The following table summarises the distance to the site's neighbours and change in volume per atom of 20 tantalum-doped crystals, each calculated with r2SCAN as implemented in VASP.

| crystal | crystal structure | defect | mean distance to neighbours (Å) | change in volume (%) |
|---|---|---|---|---|
| Nb3Pt | Pm-3n | Ta-doped, cell of 32 atoms | 3.002 | -0.006 |
| TiAl | P4/mmm | Ta-doped, cell of 32 atoms | 2.835 | 0.131 |
| TiIr3 | Cu3Au type | Ta-doped, cell of 32 atoms | 2.742 | 0.491 |
| HfRh3 | Cu3Au type | Ta-doped, cell of 32 atoms | 2.735 | -0.427 |
| YB2C2 | P4/mbm | Ta-doped, cell of 40 atoms | 2.641 | -2.587 |
| WMo2Si6 | C222 | Ta-doped, cell of 36 atoms | 2.632 | 0.633 |
| V3Cr | Fm-3m | Ta-doped, cell of 32 atoms | 2.616 | 1.302 |
| Nb3S4 | P6_3/m | Ta-doped, cell of 28 atoms | 2.613 | -0.094 |
| Fe | bcc | Ta-doped, cell of 32 atoms | 2.549 | 0.947 |
| Hf5N4 | R-3m | Ta-doped, cell of 36 atoms | 2.278 | -0.420 |
| ZrNbC2 | R-3m | Ta-doped, cell of 28 atoms | 2.246 | -0.080 |
| HfNbC2 | P4/mmm | Ta-doped, cell of 32 atoms | 2.241 | -0.680 |
| HfSiC2 | R3m | Ta-doped, cell of 28 atoms | 2.047 | -0.900 |
| Ba2HfPbO6 | Fm-3m | Ta-doped, cell of 40 atoms | 2.028 | 0.033 |
| HfSnO4 | P-4m2 | Ta-doped, cell of 24 atoms | 2.012 | -0.127 |
| ZrGeO4 | Pmn2_1 | Ta-doped, cell of 24 atoms | 2.008 | -0.439 |
| Mn3WO6 | R-3 | Ta-doped, cell of 40 atoms | 1.995 | -0.885 |
| Ir3RuO8 | Cmmm | Ta-doped, cell of 24 atoms | 1.981 | 1.676 |
| ReW2O9 | Cmmm | Ta-doped, cell of 24 atoms | 1.963 | 1.144 |
| K2WO4 | C2/m | Ta-doped, cell of 28 atoms | 1.863 | 1.078 |

At the two ends of the range in distance to the site's neighbours are Ta-doped Nb3Pt, with 3.002 Å, and Ta-doped K2WO4, with 1.863 Å. For these crystals, the distance to the site's neighbours and the change in volume per atom appear to vary independently of each other.

The distance to the site's neighbours hardly distinguishes Ta-doped Mn3WO6 (1.995 Å) from Ta-doped Ir3RuO8 (1.981 Å), but the change in volume per atom does: -0.885 % against 1.676 %. The 7 crystals that contain oxygen have a mean distance to the site's neighbours of 1.979 Å, compared with 2.552 Å for the remaining crystals.